The table gives maximum zone-centre phonon frequency without LO shift, minimum optical phonon frequency, minimum direct gap and density of 8 crystals that contain chlorine. These are calculated values, obtained with PBE in VASP 6.6.1.

```
crystal           max. phonon at Γ, no LO shift (cm⁻¹)  min. optical phonon at Γ (cm⁻¹)  minimum direct gap (eV)  density (g/cm³)
In2BrCl (P4/mmm)                                125.55                            -36.3                      1.1              4.7
RbCl (P6_3/mmc)                                 119.93                             42.3                      4.5              2.2
CdHgPCl (Pmm2)                                  361.82                             51.2                      1.2              5.3
TlCl (Cmcm)                                     100.07                             20.4                      2.6              6.0
GaCuPCl (R3m)                                   384.67                             36.6                      1.3              3.9
Na4I3Cl (Pm-3m)                                 139.57                            -71.8                      3.8              3.3
K5Br4Cl (I4/mmm)                                155.77                             25.4                      4.4              2.5
LiNiClO6 (P312)                                 700.84                            158.0                      1.2              3.6
```

In most cases, a higher density goes with a smaller minimum direct gap. TlCl and LiNiClO6 go against this. TlCl has the higher density (6.0 g/cm³ against 3.6 g/cm³), yet its minimum direct gap is larger: 2.6 eV against 1.2 eV. The density of TlCl is the highest in the set (6.0 g/cm³). The density of RbCl is the lowest (2.2 g/cm³). A negative entry in this table marks an imaginary frequency. Such a mode means the structure is unstable as given.